# Crystals of space group Cmmm and their calculated minimum optical phonon frequency and bulk modulus

For 14 crystals of space group Cmmm, the minimum optical phonon frequency and bulk modulus were obtained from LDA calculations in VASP and are collected in the following table. Unlike the other columns, the mean atomic mass is determined by the composition alone and was not calculated.

| crystal | min. optical phonon at Γ (cm⁻¹) | bulk modulus (GPa) | mean atomic mass (u) |
|---|---|---|---|
| TaV2W3 | 63.2 | 273.5 | 139.1 |
| HfGeO4 | 128.4 | 245.3 | 52.5 |
| VWO4 | 140.2 | 298.5 | 49.8 |
| MgZnF4 | 56.0 | 123.2 | 27.6 |
| ZnAg3 | 41.3 | 134.5 | 97.2 |
| RhIr3O8 | 164.2 | 312.8 | 67.3 |
| NbWO4 | 125.8 | 296.1 | 56.8 |
| Na3Pb2 | 42.1 | 19.3 | 96.7 |
| CrWSi4 | 184.1 | 223.7 | 58.0 |
| GeSnO4 | 116.3 | 230.2 | 42.6 |
| NbAlO4 | 58.4 | 238.9 | 30.6 |
| Al2Co | −109.9 | 157.6 | 37.6 |
| HfSiO4 | 137.6 | 274.3 | 45.1 |
| SiGeO4 | 182.7 | 289.1 | 27.5 |

Crystals with a higher minimum optical phonon frequency tend to have a higher bulk modulus as well. A deviation is observed for CrWSi4 compared with NbWO4. Its minimum optical phonon frequency is higher (184.1 cm⁻¹ against 125.8 cm⁻¹), but its bulk modulus (223.7 GPa) is lower than that of NbWO4 (296.1 GPa).

The phonon frequencies are given in the table, with imaginary frequencies shown as negative values. The appearance of an imaginary frequency indicates that the structure is not stable in this form.